## Results for sheets that contain zirconium: band gap, electron affinity and ionisation energy

For 8 sheets that contain zirconium, the table gives the band gap, electron affinity and ionisation energy, all calculated in VASP 6.6.1 at the LAK level. The crystal structures were relaxed with PBE+D3(BJ) before these calculations.

| crystal | form | band gap (eV) | electron affinity (eV) | ionisation energy (eV) |
|---|---|---|---|---|
| ZrV2H2O6 | 2 layers | 3.159 | 4.946 | 8.11 |
| ZrSnN2Cl2 | 2 layers | 1.929 | 5.511 | 7.44 |
| ZrHf2S6 | 2 layers | 1.653 | 5.164 | 6.82 |
| ZrSn3S8 | 2 layers | 1.371 | 5.721 | 7.09 |
| ZrHfSeS3 | 2 layers | 1.255 | 5.170 | 6.42 |
| ZrHfSe2S2 | 2 layers | 1.047 | 5.096 | 6.14 |
| ZrSeS | 4 layers | 0.936 | 5.217 | 6.15 |
| ZrSn3Se8 | single layer | 0.735 | 5.620 | 6.36 |

Crystals with a higher ionisation energy tend to have a larger band gap as well. ZrSn3Se8 and ZrHfSe2S2 go against the trend. With 6.36 eV against 6.14 eV, ZrSn3Se8 has the higher ionisation energy, yet its band gap of 0.735 eV is smaller than the 1.047 eV of ZrHfSe2S2. The mean band gap is 0.993 eV across the 4 crystals that contain selenium, compared with 2.028 eV across the others.